# The minimum direct gap, mean nearest-neighbour distance and energy above the bulk of sheets that contain lead as calculated

The minimum direct gap, mean nearest-neighbour distance and energy above the bulk shown in the table for 9 sheets that contain lead are not measured but computed, using rev-vdW-DF2 as implemented in VASP.

| crystal | form | minimum direct gap (eV) | mean nearest-neighbour distance (Å) | energy above the bulk (J/m²) |
|---|---|---|---|---|
| PbIBr | single layer | 2.984 | 3.1233 | 0.185 |
| PbSb2Te4 | 2 layers | 0.386 | 3.1023 | 0.370 |
| SrPbPI | single layer | 1.123 | 2.9930 | 0.445 |
| PbSe | 2 layers | 1.073 | 2.8312 | 0.441 |
| TiPbCl6 | single layer | 2.007 | 2.4178 | 0.193 |
| SnPbCl2O2 | 2 layers | 2.470 | 2.2199 | 0.169 |
| MgPb3O4 | single layer | 2.650 | 2.1285 | 0.229 |
| GePbO2 | 2 layers | 2.463 | 2.0029 | 0.336 |
| V2PbO6 | 2 layers | 1.931 | 1.7969 | 0.720 |

V2PbO6 stands out with an energy above the bulk of 0.720 J/m², the highest in the table, while the energy above the bulk of SnPbCl2O2, at 0.169 J/m², is the lowest. On the whole, the minimum direct gap and the energy above the bulk move in opposite directions: where the minimum direct gap is larger, the energy above the bulk is mostly lower, with some exceptions. A counterexample is provided by V2PbO6, whose minimum direct gap of 1.931 eV is larger than the 0.386 eV of PbSb2Te4, while its energy above the bulk (0.720 J/m²) is nevertheless higher than the 0.370 J/m² of PbSb2Te4.